I ran SevenNet-l3i5 calculations in SevenNet for 13 crystals that contain selenium, and the table collects the resulting volume per atom and density. The mean atomic mass is listed for reference. It is fixed by the formula rather than computed.

\begin{tabular}{lrrrr}
\hline
crystal & structure & mean atomic mass (u) & volume per atom (Å³) & density (g/cm³) \\
\hline
YSe & zinc blende & 83.94 & 33.330 & 4.18 \\
SnSeO5 & Pnma & 39.67 & 16.948 & 3.89 \\
GaAuSeS & R3m & 94.43 & 19.369 & 8.10 \\
Zn3CdTe2SeS & Amm2 & 84.35 & 27.179 & 5.15 \\
MgPbSeS & R3m & 85.63 & 24.050 & 5.91 \\
Zr2HfGeSe8 & P-42m & 88.78 & 23.957 & 6.15 \\
Mg3ZnSeS3 & Pm-3m & 39.18 & 18.396 & 3.54 \\
TiSn3Se4S4 & C2/m & 70.68 & 25.373 & 4.63 \\
ZrSe2 & P4\_2/nmc & 83.06 & 24.422 & 5.65 \\
Y2Si2Se7 & C2/m & 71.53 & 29.209 & 4.07 \\
Pb5Se4S & Immm & 138.39 & 29.473 & 7.80 \\
Ni3Se4 & C2/m & 70.28 & 16.764 & 6.96 \\
Zn2SeS & P4/mmm & 60.45 & 18.084 & 5.55 \\
\hline
\end{tabular}

The highest density in the table belongs to GaAuSeS (8.10 g/cm³), and the lowest to Mg3ZnSeS3 (3.54 g/cm³). The density and the mean atomic mass broadly move together here. A higher density usually means a higher mean atomic mass, though not in every case.

An example that does not fit is Ni3Se4 against Zn3CdTe2SeS: 6.96 g/cm³ against 5.15 g/cm³ in density, but 70.28 u against 84.35 u in mean atomic mass, so the mean atomic mass of Ni3Se4 is lower. Although Zn3CdTe2SeS has the heavier atoms, it is less dense than Ni3Se4. This comes down to volume. Each atom in Zn3CdTe2SeS occupies 27.179 Å³, compared with 16.764 Å³ in Ni3Se4, and the larger volume more than offsets the higher mass.